We computed the band gaps of 15 crystals of three elements at the PBEsol level in the unnamed plane-wave code, and the table gathers the values. We include the mean atomic mass for reference. It is obtained from the formula, not computed.

| crystal | structure | band gap (eV) | mean atomic mass (u) |
|---|---|---|---|
| Li2ZrO3 | C2/c | 3.9 | 25.52 |
| TcAgO4 | I4_1/a | 1.6 | 44.81 |
| LaNbO4 | C2/c | 3.6 | 49.30 |
| Bi2SiO5 | Cmc2_1 | 2.7 | 65.75 |
| Si2GeSn | P-4m2 | 0.1 | 61.88 |
| GeSb4Te4 | R3m | 0.0 | 118.90 |
| AlPO4 | I-4 | 5.8 | 20.33 |
| BaMg2Sb2 | P-3m1 | 0.8 | 85.89 |
| ZrTi15C16 | Im-3m | 0.0 | 31.29 |
| NaOH | Pbcm | 3.4 | 13.33 |
| SrCd2As2 | P-3m1 | 0.2 | 92.46 |
| CaCd2Sb2 | P-3m1 | 0.2 | 101.68 |
| SnPb3Se4 | Pm-3m | 0.0 | 132.02 |
| YIr2Si2 | I4/mmm | 0.0 | 105.90 |
| GeSbTe3 | R3m | 0.0 | 115.44 |

The 6 crystals that contain oxygen have a mean band gap of 3.5 eV, compared with 0.1 eV for the rest. Crystals with a larger band gap mostly show a lower mean atomic mass, although not every pair need follow this. The trend does not hold for BaMg2Sb2 and ZrTi15C16. Although the band gap of BaMg2Sb2 is larger (0.8 eV versus 0.0 eV), its mean atomic mass (85.89 u) is higher than that of ZrTi15C16 (31.29 u).

Compared with measurements, band gaps from PBEsol are usually on the small side.